### Exercise on crystals that contain nitrogen: band gaps

For this exercise we calculated the band gaps of 6 crystals that contain nitrogen with LDA, using Quantum ESPRESSO, and collected the results in the table. Each crystal structure was first relaxed with r2SCAN, and the calculations started from these geometries. The mean atomic mass is included for comparison. It is taken from the formula and does not depend on the calculations.

<table>
<tr><th>crystal</th><th>band gap (eV)</th><th>mean atomic mass (u)</th></tr>
<tr><td>Si5SnN8 (Pm)</td><td>3.0</td><td>26.5</td></tr>
<tr><td>Sc2AlInN4 (I-4m2)</td><td>1.3</td><td>36.0</td></tr>
<tr><td>Sc3AlN4 (P2/m)</td><td>0.2</td><td>27.2</td></tr>
<tr><td>TaNb7C4N4 (C2)</td><td>0.0</td><td>58.5</td></tr>
<tr><td>ZrVN2 (P4/mmm)</td><td>0.0</td><td>42.5</td></tr>
<tr><td>ZrHf5N6 (P-6m2)</td><td>0.0</td><td>89.0</td></tr>
</table>

In most cases, the crystal with the higher mean atomic mass has the smaller band gap. A counterexample is found in Sc2AlInN4 and Sc3AlN4: 36.0 u against 27.2 u in mean atomic mass, so Sc2AlInN4 has the higher mean atomic mass, but 1.3 eV against 0.2 eV in band gap, so its band gap is larger.